Calculated surface energy and mean nearest-neighbour distance of 9 films with (100) faces are given below. Method: PET-OMat-S. Program: UPET 0.3.1.

```
crystal           crystal structure    film  surface energy (J/m²)  mean nearest-neighbour distance (Å)
Hf2AlNi2(100)                P4/mbm   3.5 Å                   2.07                               2.4594
CeNi2SiGe(100)                 I4mm   4.1 Å                   1.28                               2.3811
Hf2Al3(100)                    Fdd2   7.1 Å                   1.72                               2.7390
ZrPtGe2(100)                 Pmn2_1   4.1 Å                   1.07                               2.6138
NiRuGe2(100)                   P2_1  14.1 Å                   1.33                               2.4387
AlFeF5(100)                    Immm   5.4 Å                   0.72                               1.8287
Cs2CdCl4(100)                I4/mmm   8.1 Å                   0.15                               2.8676
Al2Ga3As3P2(100)               Imm2   6.0 Å                   0.72                               2.4012
TaMo2(100)                     Fmmm   7.9 Å                   3.19                               2.6404
```

Sorting by mean nearest-neighbour distance gives no clear pattern in surface energy. The surface energy of TaMo2(100), 3.19 J/m², is the highest in the table. That of Cs2CdCl4(100), 0.15 J/m², is the lowest. The mean nearest-neighbour distance of ZrPtGe2(100) (2.6138 Å) is close to that of TaMo2(100) (2.6404 Å). Their surface energies differ clearly: 1.07 J/m² against 3.19 J/m².